This table holds calculated densities of states near the Fermi level for 10 crystals that contain hafnium. The method was LDA, and the program was FLEUR. Geometry relaxation was done separately, using PBE. Mean atomic mass is a property of the formula, not an output of the calculations.

| crystal | DOS within 0.2 eV of the Fermi level (states/eV per atom) | mean atomic mass (u) |
|---|---|---|
| Hf3N2 (R-3m) | 0.338 | 112.70 |
| HfC (NiAs type) | 0.233 | 95.25 |
| HfNb4N5 (I4/mmm) | 0.378 | 62.01 |
| Hf3TiN4 (I4/mmm) | 0.356 | 79.92 |
| ZrHfC2 (P4/mmm) | 0.145 | 73.43 |
| Hf2Ti2NbN5 (R3m) | 0.369 | 61.57 |
| HfP (NiAs type) | 0.552 | 104.73 |
| HfNb2N3 (I4/mmm) | 0.417 | 67.72 |
| HfW3N4 (Cmmm) | 0.479 | 98.25 |
| Hf3TiN4 (R-3m) | 0.325 | 79.92 |

Plotted against the density of states near the Fermi level, the mean atomic mass shows no clear pattern. The density of states near the Fermi level is highest for HfP and lowest for ZrHfC2. The two values are 0.552 states/eV per atom and 0.145 states/eV per atom.